Crystals of two elements: cohesive energies

Here are 10 crystals of two elements together with their cohesive energies. These values are calculated, not measured: the method is r2SCAN, and the program is VASP. All crystal structures were first relaxed with r2SCAN+rVV10, and the calculations were then done on those structures. The mean atomic mass needs no calculation of the electronic structure. The formula is enough to give it.

<table>
<tr><th>crystal</th><th>cohesive energy (eV/atom)</th><th>mean atomic mass (u)</th></tr>
<tr><td>MoSe2 (R3m)</td><td>4.3</td><td>84.63</td></tr>
<tr><td>BeC2 (rutile)</td><td>5.6</td><td>11.01</td></tr>
<tr><td>CO2 (Cmce)</td><td>5.8</td><td>14.67</td></tr>
<tr><td>PbO (P4/nmm)</td><td>4.0</td><td>111.60</td></tr>
<tr><td>CO2 (P4_2/mnm)</td><td>5.8</td><td>14.67</td></tr>
<tr><td>BN (Fmm2)</td><td>6.8</td><td>12.41</td></tr>
<tr><td>CO2 (rutile)</td><td>5.8</td><td>14.67</td></tr>
<tr><td>MgS (Cmcm)</td><td>3.9</td><td>28.18</td></tr>
<tr><td>MgC2 (rutile)</td><td>5.3</td><td>16.11</td></tr>
<tr><td>CdS (Cmcm)</td><td>2.6</td><td>72.23</td></tr>
</table>

- If we sort by cohesive energy, BN comes out on top with 6.8 eV/atom and CdS ends up last with 2.6 eV/atom.
- Here the two properties run against each other: where the cohesive energy is higher, the mean atomic mass is usually lower.
- Compare MoSe2 and MgS. MoSe2 has the higher cohesive energy, 4.3 eV/atom against 3.9 eV/atom. But its mean atomic mass, 84.63 u, is higher than the 28.18 u of MgS.
- Splitting the table helps here. The 5 crystals that contain carbon average 5.7 eV/atom in cohesive energy, while the rest average 4.3 eV/atom.